# Crystals of space group Pnma: density, transverse speed of sound and bulk modulus

Using r2SCAN in the unnamed code, we calculated the density, transverse speed of sound and bulk modulus of 10 crystals of space group Pnma, and the results are listed below. Mean atomic mass needs no calculation of the crystal. It is fixed by the formula.

| crystal | density (g/cm³) | transverse speed of sound (km/s) | bulk modulus (GPa) | mean atomic mass (u) |
|---|---|---|---|---|
| Sc2O3 | 4.436 | 4.29 | 181.35 | 27.6 |
| NiSi | 6.056 | 3.88 | 182.01 | 43.4 |
| NaMgF3 | 3.116 | 3.88 | 77.94 | 20.9 |
| Al2Ru | 6.197 | 3.91 | 177.85 | 51.7 |
| BaZrS3 | 4.352 | 2.65 | 53.58 | 64.9 |
| PdSi | 7.564 | 3.05 | 163.00 | 67.3 |
| IrGe | 14.054 | 2.23 | 184.29 | 132.4 |
| PtSi | 12.289 | 2.49 | 188.76 | 111.6 |
| GdScO3 | 6.641 | 3.65 | 177.32 | 50.0 |
| Y2O3 | 5.859 | 3.57 | 155.96 | 45.2 |

In most cases, the crystals with a higher transverse speed of sound show a lower mean atomic mass. Exceptions exist. Take Al2Ru: its transverse speed of sound, 3.91 km/s, is higher than that of Y2O3, 3.57 km/s. Yet its mean atomic mass, 51.7 u, is higher than that of Y2O3, 45.2 u.